**Films that contain aluminium: band gap and ionisation energy**

Calculated values of band gap and ionisation energy for 11 films that contain aluminium are collected in the table. The calculations used r2SCAN in the unnamed plane-wave code. All structures come from an earlier relaxation with PBEsol, a different method.

```
crystal	crystal structure	film	band gap (eV)	ionisation energy (eV)
AlInAs2(11-20)	R3m	6.2 Å	0.622	5.372
NbAlO4(010)	Pnc2	9.2 Å	3.264	7.628
AlGa4P2N3(11-20)	R3m	5.1 Å	1.195	5.357
AlAgS2(11-20)	P3m1	8.7 Å	1.884	6.029
Al3InAs4(010)	Cm	6.1 Å	1.224	5.601
GaAlAs2(11-20)	R3m	10.0 Å	1.040	5.394
AlGa2BAs4(11-20)	P3m1	9.6 Å	1.127	5.223
Ga3AlN4(010)	Cm	6.3 Å	2.479	6.110
Al3Ga2SbAs4(11-20)	R3m	8.1 Å	1.169	5.293
AlIn2Cu3O6(010)	C2/m	9.5 Å	0.495	4.093
ScAl2InN4(11-20)	P3m1	5.0 Å	1.540	4.881
```

Of the crystals in the table, NbAlO4(010) has the highest ionisation energy, 7.628 eV, and AlIn2Cu3O6(010) the lowest ionisation energy, 4.093 eV. The band gap and the ionisation energy tend to rise together: a crystal whose band gap is larger usually has a higher ionisation energy.

Compare ScAl2InN4(11-20) with GaAlAs2(11-20): ScAl2InN4(11-20) has the larger band gap, 1.540 eV against 1.040 eV, and still its ionisation energy (4.881 eV) is lower than that of GaAlAs2(11-20) (5.394 eV). On average, the ionisation energy is 4.987 eV for the 4 crystals that contain indium and 5.862 eV for the others.